The table lists the longitudinal speed of sound and mean nearest-neighbour distance of 7 crystals that contain germanium, calculated with PBEsol in VASP.

```
crystal      structure  longitudinal speed of sound (km/s)  mean nearest-neighbour distance (Å)
Ba3GeO           Pm-3m                                 3.7                                2.871
BaScGeH          P-6m2                                 4.3                                2.501
NiPtGe          P4/nmm                                 4.4                                2.386
BeGeAsP     I2_12_12_1                                 6.2                                2.229
Si4GeSnC2          I-4                                 7.3                                2.069
CdGeO3            R-3c                                 6.6                                1.974
HfSiGeSnO8        Imm2                                 7.1                                1.865
```

Ba3GeO has the largest mean nearest-neighbour distance (2.871 Å), while HfSiGeSnO8 has the smallest mean nearest-neighbour distance (1.865 Å). As a tendency, a larger mean nearest-neighbour distance goes with a lower longitudinal speed of sound. Compare Si4GeSnC2 with CdGeO3: the mean nearest-neighbour distance is 2.069 Å against 1.974 Å, so larger for Si4GeSnC2, while the longitudinal speed of sound of Si4GeSnC2 is higher, 7.3 km/s against 6.6 km/s.